### Calculation record: band gap, effective hole mass and effective electron mass of crystals that contain lutetium

The following table holds the band gap, effective hole mass and effective electron mass of 12 crystals that contain lutetium. The values come from calculations in VASP 6.6.1 with r2SCAN+rVV10. The crystal structures were relaxed beforehand with PBEsol. Unlike the other columns, the mean atomic mass comes directly from the formula.

| crystal | mean atomic mass (u) | band gap (eV) | hole mass (mₑ) | electron mass (mₑ) |
|---|---|---|---|---|
| LuTaO4 (I4_1/amd) | 70 | 4.852 | 1.5 | 0.578 |
| LuAsO4 (I4_1/amd) | 52 | 4.379 | 2.6 | 0.427 |
| LaLuMgO4 (I4mm) | 57 | 3.353 | 2.5 | 0.542 |
| Lu3TaO7 (C222_1) | 74 | 3.743 | 1.8 | 1.343 |
| LuVO4 (I4_1/amd) | 48 | 3.266 | 4.2 | 1.186 |
| LaLuMgS4 (I4mm) | 67 | 2.019 | 0.8 | 0.517 |
| LuGa2InO6 (P-3m1) | 53 | 2.507 | 2.1 | 0.301 |
| LuScAl2O6 (P4/mmm) | 37 | 2.172 | 0.7 | 0.755 |
| Lu2TaNbSi4O16 (P-4m2) | 41 | 3.272 | 2.4 | 2.027 |
| LuNbO4 (I4_1/amd) | 55 | 4.522 | 1.4 | 1.032 |
| LaLuMgSe4 (I4mm) | 93 | 1.451 | 0.6 | 0.610 |
| LuGa2BiO6 (P-3m1) | 62 | 2.046 | 1.5 | 0.402 |

- In the table, the effective electron mass of Lu2TaNbSi4O16 (2.027 mₑ) is the largest, and that of LuGa2InO6 (0.301 mₑ) the smallest.
- The band gap and the effective electron mass appear unrelated in these data.
- The mean effective electron mass is 1.316 mₑ among the 3 crystals that contain tantalum and 0.641 mₑ among the others.
- The series LuVO4 1.186 mₑ, LuNbO4 1.032 mₑ, LuTaO4 0.578 mₑ varies a single element down its group. Each step lowers the effective electron mass.
- A similar band gap does not imply a similar effective electron mass: LuVO4 has 3.266 eV and 1.186 mₑ, Lu2TaNbSi4O16 has 3.272 eV and 2.027 mₑ.